Crystals that contain molybdenum: formation energy, density and volume per atom

The table lists the formation energy, density and volume per atom of 8 crystals that contain molybdenum, calculated with PET-MAD-S 1.6 in UPET. Values of the mean atomic mass were not calculated but follow from the composition stated in the formula.

| crystal | structure | formation energy (eV/atom) | density (g/cm³) | volume per atom (Å³) | mean atomic mass (u) |
|---|---|---|---|---|---|
| HfMo3N4 | P2/m | -0.794 | 10.37 | 10.46 | 65.30 |
| Mo3C2 | P4/mbm | 0.168 | 9.49 | 10.91 | 62.37 |
| Ta2Mo2CN | P2/m | -0.549 | 12.44 | 12.90 | 96.64 |
| ZrTi2MoSi4 | Pmmm | -0.376 | 5.34 | 15.37 | 49.41 |
| AgMo4 | Fmmm | 0.209 | 10.14 | 16.10 | 98.33 |
| Ta2GaMo | Heusler | -0.058 | 13.47 | 16.26 | 131.89 |
| NbWMo | P-3m1 | -0.039 | 12.48 | 16.53 | 124.23 |
| ZrHfW2Mo2 | Imm2 | -0.136 | 12.62 | 18.19 | 138.22 |

The table shows a tendency for the volume per atom to rise with the mean atomic mass. Contrary to this tendency, the volume per atom of HfMo3N4 (10.46 Å³) is smaller than that of ZrTi2MoSi4 (15.37 Å³), even though the mean atomic mass of HfMo3N4 (65.30 u) is higher than that of ZrTi2MoSi4 (49.41 u). Ta2Mo2CN and AgMo4 differ little in mean atomic mass, 96.64 u compared with 98.33 u, but considerably in volume per atom, 12.90 Å³ compared with 16.10 Å³. The volume per atom ranges from 10.46 Å³ for HfMo3N4 to 18.19 Å³ for ZrHfW2Mo2.

The calculations do not indicate which of these crystals can actually be made, and certain of them have been described only in theory.